The table lists the elastic constant C44, density and lattice parameter a of 12 crystals with the fcc structure, calculated with PET-MAD-S 1.6 in UPET.

| crystal | C44 (GPa) | density (g/cm³) | a (Å) |
|---|---|---|---|
| Ca | 18.7 | 1.5 | 5.567 |
| Y | 23.4 | 4.4 | 5.106 |
| Sb | 4.6 | 7.5 | 4.769 |
| In | 3.0 | 7.3 | 4.702 |
| Sc | 32.2 | 2.9 | 4.665 |
| Zr | 44.8 | 6.4 | 4.555 |
| Ti | 41.3 | 4.5 | 4.139 |
| Ag | 43.4 | 10.3 | 4.118 |
| Al | 37.5 | 2.8 | 3.994 |
| Pd | 64.3 | 11.9 | 3.905 |
| Re | 212.0 | 21.0 | 3.892 |
| Ru | 210.7 | 12.3 | 3.788 |

Of all entries, Re has the highest density, at 21.0 g/cm³, and Ca the lowest density, at 1.5 g/cm³. A larger lattice parameter a mostly goes with a lower density, though not in every case.

Exceptions exist. One is Sb, whose lattice parameter a of 4.769 Å is larger than the 3.994 Å of Al, while its density of 7.5 g/cm³ is higher than the 2.8 g/cm³ of Al. Pd and Re have nearly the same lattice parameter a, 3.905 Å and 3.892 Å, but their density differs clearly, 11.9 g/cm³ against 21.0 g/cm³.